Films that contain zinc: band gap and ionisation energy

For 9 films that contain zinc, the band gap and ionisation energy given here were computed at the HSE06@PBE level using GPAW. Before these calculations, all structures were relaxed with PBEsol.

| crystal | crystal structure | film | band gap (eV) | ionisation energy (eV) |
|---|---|---|---|---|
| Zn6Te5Se(100) | C2 | 6.4 Å | 2.31 | 5.8 |
| ZnCl2(100) | Pna2_1 | 12.8 Å | 4.73 | 8.2 |
| Zn2HgSe3(100) | Imm2 | 6.1 Å | 2.34 | 6.2 |
| ZnCdO2(100) | Pmn2_1 | 5.1 Å | 2.55 | 7.1 |
| ZnCd2Te2Se(11-20) | P3m1 | 6.6 Å | 2.25 | 5.8 |
| NaZnF3(001) | Pnma | 10.8 Å | 6.18 | 9.2 |
| ZnWO4(001) | P2/c | 9.8 Å | 4.75 | 9.1 |
| MgZnO2(001) | – | 8 Å, Zn at the surface | 3.11 | 6.4 |
| MgZnCdO3(010) | Cm | 5.0 Å | 3.08 | 6.9 |

Splitting the table by whether the crystals contain selenium gives mean ionisation energies of 5.9 eV for those 3 and 7.8 eV for the rest. In general, the ionisation energy rises with the band gap, though not in every case. The trend does not hold for MgZnO2(001) and ZnCdO2(100). Although the band gap of MgZnO2(001) is larger (3.11 eV compared with 2.55 eV), its ionisation energy of 6.4 eV is lower than the 7.1 eV of ZnCdO2(100).